Mean nearest-neighbour distance and density in a set of crystals that contain nickel

The 10 crystals that contain nickel in the table below are compared by their mean nearest-neighbour distance and density, which were computed with VASP 6.6.1 at the PBE level.

```
crystal,structure,mean nearest-neighbour distance (Å),density (g/cm³)
TiNiWMo,F-43m,2.677,10.9
CdNi6Hg2Pb3,P-6m2,2.674,11.1
NiCu3Ag2Sn2,Pm,2.658,9.1
Ni5Te8,P-3m1,2.615,7.7
MnFeNi9Pd,P4mm,2.505,8.9
Al4Ni3Pt,R3,2.448,7.6
Ti2V2NiSi3,Pm,2.427,5.1
Ni2PBr,P-4m2,2.258,5.3
CoNiF4,Cmmm,2.025,4.6
MnFe3Ni2B6,Amm2,1.969,6.9
```

The mean nearest-neighbour distance and the density appear to be linked, since a larger mean nearest-neighbour distance generally comes with a higher density in this set. When Ti2V2NiSi3 and MnFe3Ni2B6 are compared, the tendency is reversed: Ti2V2NiSi3 has the larger mean nearest-neighbour distance, 2.427 Å against 1.969 Å, yet its density is lower, 5.1 g/cm³ against 6.9 g/cm³. At 2.677 Å, the mean nearest-neighbour distance of TiNiWMo is the largest in the table, whereas MnFe3Ni2B6 has the smallest mean nearest-neighbour distance, with 1.969 Å.